Using VASP at the HSE03 level, we calculated the band gaps of 9 crystals that contain tellurium. The table summarizes the results. These calculations start from structures relaxed with LDA. The mean atomic mass requires no calculation, as the formula determines it.

| crystal | mean atomic mass (u) | band gap (eV) |
|---|---|---|
| SnPbTeSe (I-4m2) | 133.12 | 0.199 |
| BiSb3Te4S2 (Cm) | 114.88 | 0.272 |
| SnPbTeS (R3m) | 121.39 | 0.589 |
| Cd6Hg2Te6SeS (R3m) | 122.02 | 0.927 |
| Cd3HgTe3Se (R3m) | 124.95 | 0.931 |
| BaAuTeF (P4/nmm) | 120.22 | 1.238 |
| BaCuTeF (P4/nmm) | 86.87 | 1.622 |
| Rb2TeBr6 (Fm-3m) | 86.44 | 2.157 |
| Rb2TeCl6 (Fm-3m) | 56.80 | 2.933 |

A higher mean atomic mass mostly goes with a smaller band gap. The trend does not hold for Cd3HgTe3Se and BiSb3Te4S2. Although the mean atomic mass of Cd3HgTe3Se is higher (124.95 u versus 114.88 u), its band gap, 0.931 eV, is larger than that of BiSb3Te4S2, 0.272 eV. The largest band gap belongs to Rb2TeCl6 (2.933 eV), the smallest to SnPbTeSe (0.199 eV). A mean band gap of 0.596 eV is found for the 3 crystals that contain sulfur, against 1.513 eV for all others.